# Calculated density and formation energy of crystals of three elements

The table holds calculated density and formation energy for 10 crystals of three elements. The method was MACE-MPA-0+D3(BJ), and the program was MACE. The mean atomic mass is not a calculated result. It follows from the formula.

| crystal | structure | density (g/cm³) | mean atomic mass (u) | formation energy (eV/atom) |
|---|---|---|---|---|
| CaGeO3 | R-3 | 4.532 | 32.14 | -2.5120 |
| WMoS4 | Pmmn | 6.284 | 68.01 | -0.9739 |
| MgSn3O4 | I4mm | 5.254 | 55.55 | -1.7095 |
| SrZrO3 | Imma | 5.318 | 45.37 | -3.4890 |
| MgZn2Te3 | P3m1 | 4.924 | 89.64 | -0.5111 |
| TaBiO4 | Cmc2_1 | 9.024 | 75.65 | -2.4527 |
| GaInN2 | R-3m | 7.995 | 53.14 | -0.0014 |
| ZrSiO4 | I4_1/a | 5.030 | 30.55 | -3.2936 |
| CdHg4Se5 | I-4m2 | 7.353 | 130.96 | -0.2682 |
| SrSnO3 | Pnma | 6.281 | 50.87 | -2.5180 |

GaInN2 has the highest formation energy in the table, -0.0014 eV/atom. The lowest formation energy belongs to SrZrO3, with -3.4890 eV/atom. Crystals with a higher formation energy mostly have a higher mean atomic mass as well.

The trend has exceptions. One is GaInN2. Its formation energy is -0.0014 eV/atom, above the -2.4527 eV/atom of TaBiO4. But its mean atomic mass, 53.14 u, is lower than the 75.65 u of TaBiO4. 6 crystals in the table contain oxygen. Their mean formation energy is -2.6625 eV/atom. The other crystals have a mean formation energy of -0.4386 eV/atom.